# Computed volume per atom, band gap and density across crystals that contain sodium

Calculations with vdW-DF2, carried out in SIESTA, give the volume per atom, band gap and density of the 10 crystals that contain sodium listed below.

| crystal | structure | volume per atom (Å³) | band gap (eV) | density (g/cm³) |
|---|---|---|---|---|
| K5NaS3 | P-62m | 33.31 | 1.113 | 1.74 |
| NaICl2O2 | Cmcm | 21.99 | 1.468 | 3.18 |
| K5NaSe3 | P-62m | 36.92 | 0.871 | 2.28 |
| NaH2IO2 | Cmcm | 14.94 | 2.073 | 3.41 |
| NaIO2F2 | Cmcm | 16.20 | 3.103 | 3.76 |
| NaHg2 | P6/mmm | 26.52 | 0.000 | 8.85 |
| NaCl | rock salt | 23.12 | 4.975 | 2.10 |
| K5NaTe3 | P-62m | 43.80 | 0.752 | 2.53 |
| NaNbO3 | R3c | 12.83 | 2.727 | 4.24 |
| NaCNO | R3m | 14.35 | 4.180 | 1.88 |

Where the volume per atom is larger, the band gap is mostly smaller. Compared with NaH2IO2, NaCl has the larger volume per atom (23.12 Å³ against 14.94 Å³). Even so, its band gap is larger: 4.975 eV against 2.073 eV. At one end of the range lies NaCl, with a band gap of 4.975 eV. At the other lies NaHg2, with 0.000 eV.